Listed here are 9 films that contain oxygen with their minimum direct gap, mean nearest-neighbour distance, surface energy and electron affinity. These are calculated values, obtained with r2SCAN in the unnamed plane-wave code, not measurements.

```
crystal        crystal structure    film  minimum direct gap (eV)  mean nearest-neighbour distance (Å)  surface energy (J/m²)  electron affinity (eV)
ZrO2(010)                 P2_1/c  13.1 Å                      2.5                                2.048                   2.59                    1.24
Mg4ZnO5(010)                Immm   8.4 Å                      3.4                                2.094                   1.04                    1.69
HfO2(100)               P4_2/nmc   5.4 Å                      3.1                                2.064                   2.01                    1.84
TeO2(100)               P4_12_12   9.7 Å                      3.4                                1.864                   0.46                    2.67
Mg2SnO4(100)                Pbam   7.8 Å                      2.4                                1.981                   1.78                    4.51
RuWO4(001)               P-42_1m  11.3 Å                      0.4                                1.874                   1.78                    5.35
GeO2(001)               P4_12_12  10.8 Å                      2.8                                1.718                   1.68                    5.52
Ag2O3(110)                  Fdd2  16.2 Å                      0.2                                1.983                   1.59                    6.14
AlGaTeO6(100)            P-42_1m   9.1 Å                      1.8                                1.874                   1.53                    6.30
```

As a rule, crystals with a larger minimum direct gap have a smaller electron affinity, though the tendency is not strict. One exception is TeO2(100). Its minimum direct gap is larger than that of ZrO2(010) (3.4 eV against 2.5 eV), yet its electron affinity is larger (2.67 eV against 1.24 eV).